Listed below are 6 crystals that contain aluminium with their basal-plane phonon-limited resistivity at 300 K, volume per atom, electron mean free path at 300 K and bulk modulus, as obtained from PBEsol calculations in the unnamed plane-wave code.

| crystal | basal-plane phonon-limited resistivity at 300 K (μΩ cm) | volume per atom (Å³) | electron mean free path at 300 K (nm) | bulk modulus (GPa) |
|---|---|---|---|---|
| TiAlIr (I4mm) | 55.19 | 14.676 | 3.9 | 177 |
| Al6Ag (R-3) | 6.62 | 16.321 | 12.8 | 88 |
| Ti3Al2RuN2 (P3m1) | 79.86 | 12.912 | 2.3 | 163 |
| Ti4AlSiN2 (P-6m2) | 16.78 | 12.444 | 6.7 | 178 |
| Zr2AlN (P6_3/mmc) | 21.83 | 16.076 | 7.8 | 152 |
| AlCu2Ru (P-3m1) | 18.79 | 12.743 | 4.6 | 181 |

A tendency is seen for the bulk modulus to be lower where the volume per atom is larger. An exception to this tendency is TiAlIr: its volume per atom is larger than that of Ti3Al2RuN2 (14.676 Å³ against 12.912 Å³), yet its bulk modulus is higher (177 GPa against 163 GPa). At the upper end of the range of volume per atom lies Al6Ag with 16.321 Å³. At the lower end lies Ti4AlSiN2 with 12.444 Å³. When the table is divided into the 3 crystals that contain titanium and the rest, mean values of the volume per atom of 13.344 Å³ and 15.047 Å³ are found.